**Minimum direct gap, ionisation energy and surface energy of films that contain tin**

VASP 6.6.1 was used to calculate minimum direct gap, ionisation energy and surface energy at the r2SCAN level for 9 films that contain tin, and the table reports the values obtained.

| crystal | crystal structure | film | minimum direct gap (eV) | ionisation energy (eV) | surface energy (J/m²) |
|---|---|---|---|---|---|
| SnS2(001) | Fd-3m | 5.3 Å | 1.70 | 6.16 | 0.377 |
| SrSnS2(010) | P2_1/c | 17.5 Å | 1.98 | 4.04 | 0.292 |
| SnPb2Se3(100) | Immm | 4.3 Å | 1.84 | 4.91 | 0.190 |
| GeSnTe2(010) | Cm | 12.9 Å | 0.90 | 4.84 | 0.251 |
| BeCdSn2P4(100) | I-4 | 5.7 Å | 1.24 | 4.78 | 0.778 |
| NaSnP(11-20) | P6_3mc | 7.9 Å | 1.20 | 3.80 | 0.624 |
| GeSn5C4(11-20) | R3m | 3.7 Å | 0.90 | 5.04 | 0.942 |
| BeSnAs2(110) | I-42d | 7.9 Å | 1.12 | 5.19 | 0.833 |
| SnPbTeSe(100) | P4/nmm | 6.6 Å | 0.65 | 4.36 | 0.381 |

Ionisation energy ranges from 3.80 eV for NaSnP(11-20) to 6.16 eV for SnS2(001). The values of ionisation energy and surface energy in the table are not related in a clear way. A close match in ionisation energy between GeSnTe2(010) and BeCdSn2P4(100) (4.84 eV, 4.78 eV) is accompanied by a clear difference in surface energy (0.251 J/m², 0.778 J/m²).